**Defect formation energy and maximum shift of a host atom across point defects in crystals that contain rubidium**

For 13 point defects in crystals that contain rubidium we now have defect formation energy and maximum shift of a host atom, calculated at the MACE-MPA-0 level in MACE. They are all in the table.

| crystal | crystal structure | defect | defect formation energy (eV) | max. shift of a host atom (Å) |
|---|---|---|---|---|
| CsRbOs4O12 | F-43m | O vacancy (site 2 of 2), cell of 35 atoms | 3.21 | 0.4 |
| RbLuSe2 | R-3m | Rb vacancy, cell of 27 atoms | 1.88 | 0.1 |
| CsRb3H4 | Pm-3m | H vacancy (next to 2 Cs and 4 Rb), cell of 31 atoms | 0.64 | 0.2 |
| RbTmS2 | R-3m | Tm vacancy, cell of 27 atoms | 9.10 | 0.3 |
| Rb | hcp | Rb interstitial, cell of 37 atoms | 0.58 | 0.7 |
| RbLuO2 | R-3m | O vacancy, cell of 27 atoms | 6.15 | 0.2 |
| RbMg2AsSe | I-4m2 | As vacancy, −1% biaxial strain in the (001) plane, cell of 24 atoms | 2.77 | 0.8 |
| Cs3RbCl4 | Cmmm | Cs-on-Rb antisite, cell of 32 atoms | −0.07 | 0.0 |
| Rb2PtBr6 | Fm-3m | Br interstitial, cell of 37 atoms | 0.50 | 0.6 |
| RbKIBr | P4/mmm | I vacancy, cell of 31 atoms | 3.05 | 0.1 |
| Rb3AuO2 | R-3c | O vacancy, cell of 23 atoms | 3.30 | 1.4 |
| Cs2Rb2BrCl3 | Pmm2 | Li interstitial, +0.8% biaxial strain in the (100) plane, cell of 33 atoms | 0.25 | 0.9 |
| RbH | rock salt | H vacancy, cell of 31 atoms | 0.68 | 0.1 |

Sorting by maximum shift of a host atom leaves the defect formation energy column without any clear trend.

All defects here are neutral. Their energies refer to atoms exchanged with the pure elements.